The following table gives calculated effective electron mass and band gap for 17 crystals of space group Imm2 that contain sulfur. The calculations used PBEsol and were carried out with the unnamed plane-wave code.

| crystal | electron mass (mₑ) | band gap (eV) |
|---|---|---|
| MgZn4S5 | 0.18 | 2.3 |
| Zn3Cd2TeS4 | 0.11 | 0.4 |
| Mg4Cd4TeSe3S4 | 0.16 | 1.2 |
| Zn5TeSe2S2 | 0.11 | 1.1 |
| Ba3In2S3O3 | 0.40 | 0.7 |
| ZnCdHgS3 | 0.08 | 0.6 |
| Mg4CdSe4S | 0.19 | 2.0 |
| ZnCd3SeS3 | 0.11 | 1.0 |
| BeHg2S3 | 0.10 | 0.5 |
| MgZn4S4O | 0.19 | 1.6 |
| Mg2ZnCd2S5 | 0.19 | 1.9 |
| MgCdHg3S5 | 0.06 | 0.3 |
| Cd4HgS5 | 0.08 | 0.6 |
| Mg4Cd4Te3SeS4 | 0.16 | 0.9 |
| Mg2Zn2CdS5 | 0.20 | 2.0 |
| MgZn4S3O2 | 0.17 | 0.8 |
| MgHg2S3 | 0.08 | 0.5 |

The band gap ranges from 0.3 eV for MgCdHg3S5 to 2.3 eV for MgZn4S5. A larger effective electron mass goes, for most of the crystals, with a larger band gap.

The tendency does not hold for Ba3In2S3O3 and MgZn4S5. Although the effective electron mass of Ba3In2S3O3 is larger (0.40 mₑ compared with 0.18 mₑ), its band gap, 0.7 eV, is smaller than that of MgZn4S5, 2.3 eV. The mean band gap is 0.5 eV for the 5 crystals that contain mercury and 1.3 eV for the rest of the table.